## Crystals that contain arsenic and their minimum direct gaps

The following table gives the minimum direct gaps of 16 crystals that contain arsenic, as calculated with r2SCANh in VASP. These calculations were performed on structures relaxed in advance with PBE. The mean atomic mass given in the table was not a result of the calculations but followed directly from the chemical formula.

| crystal | structure | mean atomic mass (u) | minimum direct gap (eV) |
|---|---|---|---|
| Cs5Sr2As3 | I4/mmm | 106.5 | 0.8 |
| InAs | wurtzite | 94.9 | 0.4 |
| In2AsP | P3m1 | 83.9 | 0.8 |
| ZnSnAs2 | I-42d | 83.5 | 0.6 |
| In3AsP2 | Imm2 | 80.2 | 1.0 |
| In4AsP3 | Amm2 | 78.4 | 1.0 |
| AlGaIn2As4 | Pm | 78.3 | 0.8 |
| KHfAsCl2 | P-6m2 | 72.7 | 1.6 |
| Ga2InAs2P | P3m1 | 72.5 | 0.7 |
| Al2GaAs3 | P3m1 | 58.1 | 1.9 |
| Al4SbAs3 | P-43m | 56.8 | 1.6 |
| Al4SbAs3 | R3m | 56.8 | 1.5 |
| CaMgAsBr | Pmm2 | 54.8 | 2.2 |
| NaMnAs | P4/nmm | 50.9 | 1.9 |
| KTiAsCl2 | P-6m2 | 46.6 | 1.0 |
| Al2AsP | P3m1 | 40.0 | 2.9 |

Of the crystals in the table, Al2AsP had the largest minimum direct gap, at 2.9 eV, and InAs the smallest, at 0.4 eV. A tendency was apparent for the minimum direct gap to be smaller in crystals whose mean atomic mass was higher. A comparison of Al2GaAs3 and KTiAsCl2 gave a contrary result: Al2GaAs3 had a higher mean atomic mass (58.1 u, against 46.6 u for KTiAsCl2), but its minimum direct gap was larger (1.9 eV, against 1.0 eV). The 6 crystals that contain indium had a mean minimum direct gap of 0.8 eV, against 1.6 eV for the others.